For 10 point defects in crystals that contain cadmium, the defect formation energy, density of states near the Fermi level, maximum shift of a host atom and outward shift of the neighbours given below were obtained from PBEsol calculations performed in VASP 6.6.1.

| crystal | crystal structure | defect | defect formation energy (eV) | DOS within 0.4 eV of the Fermi level (states/eV per atom) | max. shift of a host atom (Å) | mean outward shift of neighbours (Å) |
|---|---|---|---|---|---|---|
| Ti4AlCdC2 | P-6m2 | Al-on-Cd antisite, cell of 32 atoms | -0.415 | 0.5 | 0.04 | 0.0 |
| CdPbTe2 | R-3m | Te-on-Pb antisite, cell of 28 atoms | 1.349 | 0.3 | 0.06 | 0.0 |
| CdPd5As | P4/mmm | Pd vacancy (12-fold site), cell of 27 atoms | 1.350 | 0.4 | 0.06 | 0.0 |
| Zr5CdPb3 | P6_3/mcm | Cd-on-Pb antisite, cell of 36 atoms | 0.929 | 0.8 | 0.10 | 0.0 |
| CdSnAs2 | R-3m | As-on-Sn antisite, cell of 28 atoms | 0.479 | 0.5 | 0.11 | -0.1 |
| LiCdPtSn | F-43m | Pt vacancy, cell of 31 atoms | 1.763 | 0.3 | 0.14 | -0.1 |
| CdPt3 | Cu3Au type | Pt vacancy, cell of 31 atoms | 1.255 | 0.8 | 0.16 | 0.0 |
| CdSnTeSe | R3m | Se vacancy, cell of 27 atoms | 2.041 | 0.3 | 0.23 | -0.1 |
| In2CdSnO4 | Pmm2 | Sn-on-Cd antisite, cell of 32 atoms | -0.016 | 0.2 | 0.35 | -0.2 |
| BaCd2Sb2 | P-3m1 | Sb vacancy, cell of 29 atoms | 2.054 | 0.1 | 0.64 | -0.3 |

With 0.64 Å, the Sb vacancy in BaCd2Sb2 shows the largest maximum shift of a host atom of the crystals listed, whereas the Al-on-Cd antisite in Ti4AlCdC2 shows the smallest maximum shift of a host atom, 0.04 Å. A larger outward shift of the neighbours generally goes with a smaller maximum shift of a host atom in this set. Comparing the Pt vacancy in CdPt3 with the As-on-Sn antisite in CdSnAs2 gives a counterexample. The outward shift of the neighbours of the Pt vacancy in CdPt3 (0.0 Å) exceeds that of the As-on-Sn antisite in CdSnAs2 (-0.1 Å), while the maximum shift of a host atom of the Pt vacancy in CdPt3 (0.16 Å) is larger than that of the As-on-Sn antisite in CdSnAs2 (0.11 Å). The defects considered carry no charge, and the energies refer to exchange of atoms with the pure elements.